Calculated net spin moment per atom, density of states near the Fermi level and work function for films that contain manganese

This table reports calculated net spin moment per atom, density of states near the Fermi level and work function for 8 films that contain manganese. The calculations used PBEsol in SIESTA. The crystal structures had been relaxed beforehand with PBE.

```
crystal,crystal structure,film,net moment per atom (μB),DOS within 0.2 eV of the Fermi level (states/eV per atom),work function (eV)
MnCu5(001),P2/m,6.3 Å,0.7,0.5,4.74
MnGe(001),P2_13,9.5 Å,1.2,0.7,4.26
MnGaGe(100),P4/nmm,3.9 Å,1.1,0.6,4.36
MnGaFePt(110),F-43m,4.2 Å,1.7,1.3,4.34
MnFeNi2(100),I-4m2,5.3 Å,2.0,1.1,4.14
MnGa(101),P4/mmm,8.7 Å,1.4,0.6,4.49
MnInNi2(110),Heusler,8.6 Å,1.1,0.7,4.34
TiMnSbAs(11-20),P3m1,5.6 Å,0.9,0.7,4.22
```

- The data show a tendency for the work function to be smaller in crystals whose density of states near the Fermi level is higher.
- MnGaFePt(110) and TiMnSbAs(11-20) depart from this tendency. MnGaFePt(110) has the higher density of states near the Fermi level (1.3 states/eV per atom against 0.7 states/eV per atom), yet its work function (4.34 eV) is larger than that of TiMnSbAs(11-20) (4.22 eV).
- The work function of MnCu5(001), 4.74 eV, is the largest work function in the set. At the other end lies MnFeNi2(100), with 4.14 eV.